Formation energy, volume per atom and maximum atomic spin moment for a set of crystals that contain manganese

I ran PBE+U calculations in VASP for 9 crystals that contain manganese, and the table below gives the formation energy, volume per atom and maximum atomic spin moment that came out of them. The mean atomic mass is listed only for reference, since it follows from the formula rather than from the calculations.

| crystal | structure | mean atomic mass (u) | formation energy (eV/atom) | volume per atom (Å³) | max. spin moment of an atom (μB) |
|---|---|---|---|---|---|
| Cs2Mn3GeF12 | R-3m | 40.6 | -2.99 | 17.9 | 4.67 |
| Y2Mn2O7 | Fd-3m | 36.3 | -2.90 | 11.4 | 3.20 |
| Ca3MnFe2O8 | P2_1 | 29.6 | -2.49 | 12.0 | 4.24 |
| MgMnO3 | R-3 | 25.4 | -2.38 | 10.1 | 3.13 |
| Mn3Cr4O6F6 | I-43m | 30.7 | -2.22 | 15.7 | 4.57 |
| LiMnC2O6 | R-3 | 18.2 | -1.97 | 9.9 | 4.30 |
| MnZnFe4O8 | F-43m | 33.7 | -1.80 | 11.3 | 4.47 |
| Rb2Mn2Sb2O7 | Imm2 | 48.9 | -1.79 | 22.8 | 3.94 |
| VMn5Co2O12 | C2/m | 31.8 | -1.73 | 10.2 | 4.04 |

The largest volume per atom belongs to Rb2Mn2Sb2O7 and the smallest volume per atom belongs to LiMnC2O6, with values of 22.8 Å³ and 9.9 Å³. The mean atomic mass follows the volume per atom fairly well, in the sense that crystals whose volume per atom is larger mostly have a higher mean atomic mass too. Not every pair fits, though. Ca3MnFe2O8 has a volume per atom of 12.0 Å³ and MnZnFe4O8 one of 11.3 Å³, so Ca3MnFe2O8 is the one with the larger volume per atom, and still its mean atomic mass of 29.6 u is lower than the 33.7 u of MnZnFe4O8. Mn3Cr4O6F6 and Y2Mn2O7 go against it too, since Mn3Cr4O6F6 has the larger volume per atom (15.7 Å³ against 11.4 Å³) and yet its mean atomic mass is lower than that of Y2Mn2O7 (30.7 u against 36.3 u).